# Calculated values: band gap and ionisation energy of films with (100) faces

Below are 13 films with (100) faces with their band gap and ionisation energy. The values come from calculations with HSE06@PBE, run in GPAW. The structures were not relaxed with the method used here. They were relaxed with PBE first.

```
crystal          crystal structure             film  band gap (eV)  ionisation energy (eV)
AlGa2Sb3(100)                 Imm2            6.6 Å            0.6                     5.0
Sr4As2O(100)                I4/mmm            9.7 Å            1.1                     3.0
AlGa2Sb2As(100)               Imm2            4.3 Å            1.4                     5.3
Ga5AsP4(100)                  Imm2            7.9 Å            1.9                     5.7
Si2Ge(100)                    C2/m  5.9 Å, H-capped            2.2                     5.2
Mg4ZnS5(100)                  C2/m           15.9 Å            2.3                     5.8
GaInP2(100)                 Pmn2_1            8.1 Å            2.4                     5.9
Rb2S3(100)                  Cmc2_1           11.3 Å            2.4                     5.1
Ag3BrCl2(100)                 Immm            8.0 Å            2.6                     6.9
SiO2(100)                 P4_12_12           10.2 Å            4.1                     8.4
Ta2O5(100)                    Pmmn            9.7 Å            4.2                     7.4
ZrO2(100)                 P4_2/nmc           21.7 Å            5.5                     7.1
CsClO3(100)                 Pmn2_1           16.4 Å            6.6                     7.4
```

Most pairs of crystals follow one pattern. The one with the higher ionisation energy also has the larger band gap. One exception is Ga5AsP4(100) against Rb2S3(100). Ga5AsP4(100) has the higher ionisation energy (5.7 eV against 5.1 eV), but its band gap is smaller: 1.9 eV against 2.4 eV. SiO2(100) and ZrO2(100) likewise do not follow the tendency. With 8.4 eV, the ionisation energy of SiO2(100) is higher than the 7.1 eV of ZrO2(100). Its band gap of 4.1 eV is nonetheless smaller than 5.5 eV.